Poisson's ratio, elastic constant C33 and elastic constant C12 for a set of crystals that contain gallium

For 14 crystals that contain gallium, Poisson's ratio, elastic constant C33 and elastic constant C12 were calculated with UPET at the PET-OMat-S+D3(BJ) level, and the results are collected below.

\begin{tabular}{lrrr}
\hline
crystal & Poisson's ratio & C33 (GPa) & C12 (GPa) \\
\hline
NbGaC2 (P6\_3mc) & 0.36 & 247.10 & 138.59 \\
GaIn2N3 (I-4m2) & 0.30 & 192.19 & 54.56 \\
GaAlP2 (R3m) & 0.26 & 169.59 & 52.33 \\
Al4GaAs4P (R3m) & 0.27 & 146.71 & 46.95 \\
GaAlAs2 (R3m) & 0.26 & 139.12 & 43.48 \\
Al2GaP2N (I-4m2) & 0.26 & 135.78 & 45.33 \\
GaInAs2 (P3m1) & 0.29 & 128.83 & 47.23 \\
Y4AlGaN6 (R3) & 0.37 & 126.56 & 123.38 \\
Ga3InP4 (P-4m2) & 0.27 & 115.25 & 29.30 \\
GaAlSb2 (R3m) & 0.26 & 102.23 & 30.93 \\
GaIn2P3 (I-4m2) & 0.28 & 101.35 & 30.19 \\
GaIn2As2P (I-4m2) & 0.30 & 87.53 & 27.90 \\
GaInSe3 (R3m) & 0.30 & 50.17 & 32.59 \\
GaIn3Te2S2 (P3m1) & 0.28 & 41.95 & 21.42 \\
\hline
\end{tabular}

Among these crystals, NbGaC2 has the highest elastic constant C33 (247.10 GPa) and GaIn3Te2S2 the lowest (41.95 GPa). As a rule, a higher elastic constant C33 goes along with a higher elastic constant C12 in this table. For Al4GaAs4P and Y4AlGaN6, things go the other way: Al4GaAs4P leads in elastic constant C33 with 146.71 GPa against 126.56 GPa, but its elastic constant C12 is lower, at 46.95 GPa compared with 123.38 GPa.